## Crystals of space group R-3 that contain chlorine: calculated maximum atomic spin moment and lattice parameter a

For 6 crystals of space group R-3 that contain chlorine, the maximum atomic spin moment and lattice parameter a were calculated with r2SCAN+rVV10, using VASP 6.6.1. The results are given in the table below.

| crystal | max. spin moment of an atom (μB) | a (Å) |
|---|---|---|
| ReCl6 | 0.9 | 5.93 |
| CrCl3 | 3.0 | 5.95 |
| VCl3 | 1.9 | 5.99 |
| TiCl3 | 0.9 | 5.97 |
| FeCl3 | 4.0 | 6.03 |
| MnCl3 | 3.9 | 6.07 |

Among these crystals, the lattice parameter a of MnCl3 is the largest, at 6.07 Å. That of ReCl6 is the smallest, at 5.93 Å. The maximum atomic spin moment broadly follows the lattice parameter a: where the lattice parameter a is larger, the maximum atomic spin moment is mostly larger too. The tendency does not hold for every pair. For VCl3, the lattice parameter a is larger than for CrCl3 (5.99 Å and 5.95 Å), but the maximum atomic spin moment is smaller (1.9 μB and 3.0 μB).